Calculated volumes per atom of crystals of space group Pn-3m

The table lists the volumes per atom of 15 crystals of space group Pn-3m, which we calculate with PET-OMat-S in UPET. The column for the mean atomic mass follows from each formula and needs no calculation.

```
crystal   volume per atom (Å³)  mean atomic mass (u)
Hg2S                     38.77                144.41
Au2S                     25.02                142.00
Sn3As2                   31.58                101.19
Cd3As2                   27.21                 97.41
Cd3P2                    24.72                 79.84
Zn3As2                   21.23                 69.20
Cu2Se                    23.54                 68.69
Cu3As2                   17.66                 68.10
Mg3Sb2                   29.80                 63.29
Al2NiCu5                 12.18                 53.80
Mg3As2                   24.07                 44.55
Cu2O3                    10.35                 35.02
Mg3P2                    21.80                 26.97
Na2O                     21.54                 20.66
Li2O                     12.16                  9.96
```

Hg2S gives the largest volume per atom, 38.77 Å³. At the other end, Cu2O3 gives 10.35 Å³. In most cases a larger volume per atom comes with a higher mean atomic mass. Mg3As2 departs from this tendency. Its volume per atom is larger than that of Zn3As2 (24.07 Å³ against 21.23 Å³), but its mean atomic mass is lower (44.55 u against 69.20 u). For the 3 crystals that contain oxygen, the mean volume per atom is 14.68 Å³, compared with 24.80 Å³ for the rest. Close values of the volume per atom (25.02 Å³ for Au2S, 24.72 Å³ for Cd3P2) do not bring close values of the mean atomic mass, which are 142.00 u and 79.84 u.